## Crystals of space group P3m1: formation energy and elastic constant C11

Using VASP with PBEsol, we calculated the formation energy and elastic constant C11 of 11 crystals of space group P3m1. The results are tabulated here. These results do not establish that every crystal listed can be made, and some are known only from calculations.

```json
[
  {"crystal": "GaIn2Sb3", "formation energy (eV/atom)": -0.0731, "C11 (GPa)": 78.1},
  {"crystal": "In6Sb2AsP3", "formation energy (eV/atom)": -0.1109, "C11 (GPa)": 89.0},
  {"crystal": "ZnBeHgTe3", "formation energy (eV/atom)": -0.2338, "C11 (GPa)": 77.7},
  {"crystal": "Ga3AsP2", "formation energy (eV/atom)": -0.3672, "C11 (GPa)": 154.6},
  {"crystal": "Al2GaAs3", "formation energy (eV/atom)": -0.3935, "C11 (GPa)": 133.4},
  {"crystal": "CuInS2", "formation energy (eV/atom)": -0.4380, "C11 (GPa)": 113.0},
  {"crystal": "Al2GaNi2", "formation energy (eV/atom)": -0.5827, "C11 (GPa)": 258.4},
  {"crystal": "ZnBeCdSe3", "formation energy (eV/atom)": -0.5957, "C11 (GPa)": 94.2},
  {"crystal": "MgZn2CdSe2S2", "formation energy (eV/atom)": -0.8065, "C11 (GPa)": 89.8},
  {"crystal": "V2WCN2", "formation energy (eV/atom)": -0.9053, "C11 (GPa)": 675.5},
  {"crystal": "MgZn4CdO6", "formation energy (eV/atom)": -1.5917, "C11 (GPa)": 178.4}
]
```

- In general, elastic constant C11 falls as formation energy rises in this set.
- Compared with MgZn2CdSe2S2, Ga3AsP2 has a higher formation energy (−0.3672 eV/atom versus −0.8065 eV/atom) and yet a higher elastic constant C11 (154.6 GPa versus 89.8 GPa).
- Across the set, formation energy spans −1.5917 eV/atom (MgZn4CdO6) to −0.0731 eV/atom (GaIn2Sb3).